We report here the mean nearest-neighbour distance and band gap of 15 crystals of space group P3m1 that contain sulfur, as calculated at the LDA level in GPAW.

```
crystal,mean nearest-neighbour distance (Å),band gap (eV)
ZnSiCS,2.0162,1.3
ZnGeCS,2.0555,1.4
ZnBeS2,2.1377,2.9
Cu8SeS7,2.2024,0.0
BeSnS2,2.2431,0.4
CaZn3S4,2.3272,1.9
Mg2Zn2SeS3,2.3376,1.8
ZnCd2S3,2.3872,1.1
ZnHg2S3,2.3964,0.0
TaWSe2S2,2.4544,0.0
PtSnS4,2.4576,0.5
Hg4SeS3,2.5355,0.0
TaSn2Se3S3,2.5748,0.0
Zr2Te2SeS,2.6857,0.0
CdSn2Se2S,2.8223,0.0
```

In general, the mean nearest-neighbour distance tends to be smaller where the band gap is larger. This tendency is not without exceptions. PtSnS4 has a larger band gap than Cu8SeS7 (0.5 eV against 0.0 eV), yet its mean nearest-neighbour distance is larger (2.4576 Å against 2.2024 Å). A further exception is CaZn3S4: its band gap of 1.9 eV is larger than that of ZnSiCS (1.3 eV), yet its mean nearest-neighbour distance, 2.3272 Å, is larger than the 2.0162 Å found for ZnSiCS. The largest mean nearest-neighbour distance in the table is that of CdSn2Se2S (2.8223 Å), and the smallest is that of ZnSiCS (2.0162 Å).